## Computed volume per atom, density and density of states near the Fermi level for a set of crystals that contain lanthanum

We calculated the volume per atom, density and density of states near the Fermi level of 9 crystals that contain lanthanum with r2SCAN+SOC, using the unnamed code, and the results are collected in the following table. The values of the mean atomic mass derive from the formula of each crystal, not from the calculations.

```
crystal   structure  volume per atom (Å³)  mean atomic mass (u)  density (g/cm³)  DOS within 0.2 eV of the Fermi level (states/eV per atom)
LaAlGe       I4_1md                23.558                  79.5             5.60                                                       0.19
LaGaGe       I4_1md                23.409                  93.8             6.65                                                       0.32
LaIn      CsCl type                30.986                 126.9             6.80                                                       0.47
LaCu2        P6/mmm                20.602                  88.7             7.15                                                       0.59
LaIn3    Cu3Au type                27.052                 120.8             7.42                                                       0.50
LaIrSi3        I4mm                18.123                  83.1             7.61                                                       0.29
LaGa3Pt        I4mm                20.030                 108.6             9.01                                                       0.42
LaInAu        P-62m                25.266                 150.2             9.87                                                       0.44
LaInPt        P-62m                23.918                 149.6            10.39                                                       0.67
```

Among the crystals considered, LaIn has the largest volume per atom (30.986 Å³) and LaIrSi3 the smallest (18.123 Å³). The volume per atom tends to be larger where the mean atomic mass is higher, although the trend is not strict. One departure from the trend involves LaGa3Pt and LaAlGe: LaGa3Pt has the higher mean atomic mass of the two (108.6 u versus 79.5 u) but the smaller volume per atom (20.030 Å³ versus 23.558 Å³). LaInAu and LaIn likewise do not follow the tendency. With 150.2 u, the mean atomic mass of LaInAu is higher than the 126.9 u of LaIn, but its volume per atom (25.266 Å³) is smaller than that of LaIn (30.986 Å³).